Listed below are 15 crystals of three elements with their effective electron mass and density, all calculated with r2SCAN+D4 in the unnamed code.

| crystal | structure | electron mass (mₑ) | density (g/cm³) |
|---|---|---|---|
| Cu2SO4 | Fddd | 0.83 | 4.32 |
| InCuBr4 | P2/m | 0.46 | 5.12 |
| AgAuO | Cmme | 0.49 | 10.21 |
| MgIn2O4 | spinel | 0.28 | 5.95 |
| LaGaO3 | R-3c | 0.49 | 7.28 |
| AlGa3O6 | R3 | 0.30 | 5.95 |
| GaAlSb2 | Pmn2_1 | 0.16 | 4.90 |
| Mg6Se5S | P-62m | 0.38 | 4.00 |
| Al2AsP | R3m | 0.32 | 3.09 |
| Ga2BP3 | Imm2 | 0.33 | 3.99 |
| B2PN | Amm2 | 0.48 | 2.19 |
| MgZnF4 | I4_1md | 0.51 | 4.12 |
| Ag2SO4 | Fddd | 0.46 | 5.49 |
| AlAuS2 | P6_3/mmc | 0.31 | 6.25 |
| GaInSe2 | P6_3mc | 0.13 | 5.22 |

No clear relation between density and effective electron mass appears in this table. Of the entries, 5 contain gallium. Their mean effective electron mass is 0.28 mₑ, against 0.45 mₑ for the remainder.